The table lists the density of states near the Fermi level and change in volume per atom of 15 point defects in crystals that contain tantalum. All values were calculated with PBEsol in VASP.

```
crystal    crystal structure                                         defect  DOS within 0.4 eV of the Fermi level (states/eV per atom)  change in volume (%)
Ta3Al5                P4/mmm                                         20% Si                                                      0.500                 -1.52
TaNbC                   P3m1                      V-doped, cell of 27 atoms                                                      0.399                 -1.13
Ta2C               CdI2 type                      V-doped, cell of 27 atoms                                                      0.320                 -1.02
TaN                  WC type                                       5.56% Nb                                                      0.065                 -0.01
Ta2NbN3                 Amm2                                        6.67% O                                                      0.098                  0.12
Ta4W2CN5                  Pm                      O-doped, cell of 24 atoms                                                      0.333                  0.38
TaW2Si6                 C2/m                     Hf-doped, cell of 45 atoms                                                      0.227                  0.63
TaHg3             Cu3Au type                                       4.17% Pb                                                      0.342                  0.71
TiTaSi4                 F222                                         25% Sc                                                      0.276                  1.25
Hf2TaNbN4              P-6m2                     Sn-doped, cell of 32 atoms                                                      0.334                  1.53
HfTaB2                P4/mmm                     Cl-doped, cell of 32 atoms                                                      0.278                  1.58
TaVC2                   R-3m                                          25% W                                                      0.406                  1.92
TaSi2                 P6_222                     In-doped, cell of 27 atoms                                                      0.298                  2.31
Ta4CN                  P-3m1                      S-doped, cell of 24 atoms                                                      0.409                  2.73
BaTaO3                  R-3m  25% La, −2% biaxial strain in the (111) plane                                                      0.276                  6.92
```

The largest change in volume per atom in the table belonged to BaTaO3 with 25% La (6.92 %), the smallest to Ta3Al5 with 20% Si (-1.52 %). Knowing the change in volume per atom of a crystal here gave no clear indication of its density of states near the Fermi level.